Computed band gaps of selected crystals of space group Pmm2 that contain lead

Using PBE in VASP, I worked out the band gaps for 9 crystals of space group Pmm2 that contain lead, and these calculated values make up the table below. The geometries come from an earlier relaxation with PBEsol. It should be said that the mean atomic mass is taken from the formula and is not an output of the calculations.

```
crystal	mean atomic mass (u)	band gap (eV)
BaZr2PbO6	62	3.402
CaHf2PbO6	70	3.301
ZrSnPb2O6	72	2.375
ScNbPb2O6	65	2.342
HfTiPb2O6	74	2.314
Ge2SnPb	118	0.000
Ag3AuPb3Sb	158	0.000
SiGe2Pb	95	0.000
SiGeSnPb	107	0.000
```

For the 5 crystals that contain oxygen, the average band gap comes to 2.747 eV, against 0.000 eV for the remaining crystals. Broadly speaking, the band gap falls as the mean atomic mass rises, though there are some exceptions. CaHf2PbO6 goes against this. Its mean atomic mass is higher than that of ScNbPb2O6 (70 u against 65 u), yet its band gap is larger (3.301 eV against 2.342 eV).